Below are calculated values of the formation energy, band gap on the k-point mesh and maximum atomic spin moment for 11 crystals of space group P2_1/c that contain fluorine. The method throughout was PBE+U, run in VASP. A gap below 0.1 eV counts as zero. Mean atomic masses are worked out from the formulae alone and are not part of the computed results.

```json
[
  {"crystal": "VTlOF4", "formation energy (eV/atom)": -2.649, "gap on the k-point mesh (eV)": 2.96, "max. spin moment of an atom (μB)": 0.00, "mean atomic mass (u)": 49.62},
  {"crystal": "CrAgF5", "formation energy (eV/atom)": -2.322, "gap on the k-point mesh (eV)": 0.22, "max. spin moment of an atom (μB)": 2.83, "mean atomic mass (u)": 36.41},
  {"crystal": "NaCrF4", "formation energy (eV/atom)": -3.081, "gap on the k-point mesh (eV)": 3.67, "max. spin moment of an atom (μB)": 2.90, "mean atomic mass (u)": 25.16},
  {"crystal": "LiCr3O2F6", "formation energy (eV/atom)": -2.875, "gap on the k-point mesh (eV)": 2.22, "max. spin moment of an atom (μB)": 2.92, "mean atomic mass (u)": 25.74},
  {"crystal": "Li2CrAgF6", "formation energy (eV/atom)": -2.748, "gap on the k-point mesh (eV)": 2.90, "max. spin moment of an atom (μB)": 2.92, "mean atomic mass (u)": 28.77},
  {"crystal": "K2MnNiF8", "formation energy (eV/atom)": -2.711, "gap on the k-point mesh (eV)": 1.43, "max. spin moment of an atom (μB)": 3.08, "mean atomic mass (u)": 28.65},
  {"crystal": "NaCo3O2F6", "formation energy (eV/atom)": -2.092, "gap on the k-point mesh (eV)": 1.26, "max. spin moment of an atom (μB)": 3.14, "mean atomic mass (u)": 28.81},
  {"crystal": "CoHgF5", "formation energy (eV/atom)": -1.983, "gap on the k-point mesh (eV)": 1.66, "max. spin moment of an atom (μB)": 3.23, "mean atomic mass (u)": 50.64},
  {"crystal": "FeSeO3F", "formation energy (eV/atom)": -1.707, "gap on the k-point mesh (eV)": 2.73, "max. spin moment of an atom (μB)": 4.33, "mean atomic mass (u)": 33.64},
  {"crystal": "FeTeO3F", "formation energy (eV/atom)": -1.858, "gap on the k-point mesh (eV)": 2.63, "max. spin moment of an atom (μB)": 4.33, "mean atomic mass (u)": 41.74},
  {"crystal": "FeSO3F", "formation energy (eV/atom)": -1.847, "gap on the k-point mesh (eV)": 2.13, "max. spin moment of an atom (μB)": 4.34, "mean atomic mass (u)": 25.82}
]
```

Where the formation energy is higher, the maximum atomic spin moment is mostly larger as well, though not in every case. Compare VTlOF4 and LiCr3O2F6. Although VTlOF4 has the higher formation energy (-2.649 eV/atom, with -2.875 eV/atom for LiCr3O2F6), its maximum atomic spin moment is smaller, at 0.00 μB against 2.92 μB. The 3 crystals that contain iron have a mean maximum atomic spin moment of 4.33 μB, against 2.63 μB for the others.